Below are 12 crystals of three elements. For each, the table gives density, mean nearest-neighbour distance and shear modulus as calculated with rVV10 in Quantum ESPRESSO.

```
crystal                density (g/cm³)  mean nearest-neighbour distance (Å)  shear modulus (GPa)
HfPtSi (half-Heusler)             11.5                                2.664                58.77
TaMo3C4 (Pm-3m)                    9.9                                2.213               164.61
Ti3TaC4 (Pm-3m)                    7.3                                2.199               193.56
MgCdO2 (P4/mmm)                    5.8                                2.296                65.84
Sc2Ge2Te5 (P-3m1)                  5.4                                2.958                21.04
Li2CdGe (Heusler)                  4.9                                2.799                17.17
SrCaTe2 (P4/mmm)                   4.5                                3.283                22.74
Li2CdSi (Heusler)                  3.9                                2.764                16.05
MgCdS2 (P-4m2)                     3.4                                2.488                17.51
SrCaS2 (P4/mmm)                    3.1                                2.945                36.85
Al5BN6 (P-62m)                     2.5                                1.701                46.06
AlB5N6 (P-62m)                     2.3                                1.495                68.99
```

Ti3TaC4 has the highest shear modulus in the table, 193.56 GPa. Li2CdSi has the lowest shear modulus, 16.05 GPa. A higher shear modulus mostly goes with a smaller mean nearest-neighbour distance in this table. SrCaTe2 goes against this: its shear modulus is higher than that of Li2CdSi (22.74 GPa against 16.05 GPa), yet its mean nearest-neighbour distance is larger (3.283 Å against 2.764 Å).